Values of band gaps for 6 crystals that contain oxygen are given below. They were calculated with the unnamed plane-wave code at the PBE0 level. The crystal structures were relaxed beforehand with rVV10. The mean atomic mass is not a calculated result. It follows from the formula.

```
crystal  structure  mean atomic mass (u)  band gap (eV)
PbO         P4/nmm                111.60          3.115
SnO           Cmce                 67.35          2.808
CoH2O2        C2/m                 18.59          4.545
NiH2O2        C2/m                 18.54          5.221
MnH2O2        C2/m                 17.79          3.889
MgH2O2       P-3m1                 11.66          6.924
```

For MgH2O2 the band gap is 6.924 eV, the largest value here. For SnO it is 2.808 eV, the smallest value. Crystals with a larger band gap mostly have a lower mean atomic mass. Compare PbO with SnO. The band gap is 3.115 eV for PbO and 2.808 eV for SnO. The mean atomic mass is 111.60 u for PbO and 67.35 u for SnO, so PbO has the higher mean atomic mass despite its larger band gap.